We look at 6 crystals that contain chlorine. Their transverse speed of sound and band gap were calculated with PBEsol. The code was VASP 6.6.1.

| crystal | transverse speed of sound (km/s) | band gap (eV) |
|---|---|---|
| Mg4AsBr3Cl2 (P-62m) | 1.9 | 1.984 |
| LiAsCl6 (R-3) | 1.7 | 1.204 |
| Cs4ClF3 (Pm-3m) | 1.5 | 4.919 |
| Na4I3Cl (Pm-3m) | 1.7 | 3.807 |
| CsRbPtCl6 (F-43m) | 1.3 | 1.885 |
| KMgCl3 (cubic perovskite) | 2.9 | 4.369 |

Is band gap related to transverse speed of sound in this table? Not in any clear way. The transverse speed of sound ranges from 1.3 km/s for CsRbPtCl6 to 2.9 km/s for KMgCl3.